The surface energy and mean nearest-neighbour distance of 9 films with (001) faces were computed in UPET at the PET-MAD-S 1.6 level and are listed here.

```
crystal      crystal structure    film  surface energy (J/m²)  mean nearest-neighbour distance (Å)
IrW(001)                  Pmma   9.7 Å                  2.776                                2.696
HfC(001)             rock salt  11.6 Å                  1.804                                2.265
NiRhAs(001)             P4/nmm  12.2 Å                  1.500                                2.405
HfN(001)             rock salt  18.2 Å                  1.434                                2.226
YGe(001)                  Cmcm  11.9 Å                  1.145                                2.780
Au2Pd(001)              I4/mmm   5.9 Å                  1.064                                2.796
GaAu(001)                 Pnma   9.4 Å                  0.886                                2.614
ZnP2(001)               P2_1/c  11.2 Å                  0.852                                2.218
PbSe(001)            rock salt   9.1 Å                  0.310                                2.996
```

In this table, the mean nearest-neighbour distance and the surface energy show no clear relation. Of all entries, PbSe(001) reaches the largest mean nearest-neighbour distance (2.996 Å) and ZnP2(001) the smallest (2.218 Å).